**Table of work function and net spin moment per atom for films that contain boron**

Below are work function and net spin moment per atom of 11 films that contain boron. We calculated them with the unnamed plane-wave code at the PBE level.

```
crystal       crystal structure                   film  work function (eV)  net moment per atom (μB)
TiFeB2(100)              Pmn2_1                  9.1 Å                4.14                       0.2
Ti3BSe2(001)                  –  9 Å, B at the surface                4.22                       0.1
Fe3CoB2(110)               Fmm2                  3.6 Å                4.24                       1.3
VFeB2(010)                 Amm2                  6.0 Å                4.45                       0.5
Mn2AlB2(100)               Cmmm                 10.1 Å                4.51                       0.5
FeCo3B2(110)               Fmm2                  5.5 Å                4.56                       1.0
FeNiB2(100)               I-4m2                  7.4 Å                4.91                       0.3
Mn2WB4(010)                Immm                  6.2 Å                4.94                       0.6
FeB(010)                   Pnma                  4.4 Å                4.95                       0.8
FeCoB2(100)              Pmn2_1                  9.0 Å                5.01                       0.3
MnFeB8(110)                P2/m                  5.0 Å                5.06                       0.1
```

Knowing the net spin moment per atom tells little about the work function here.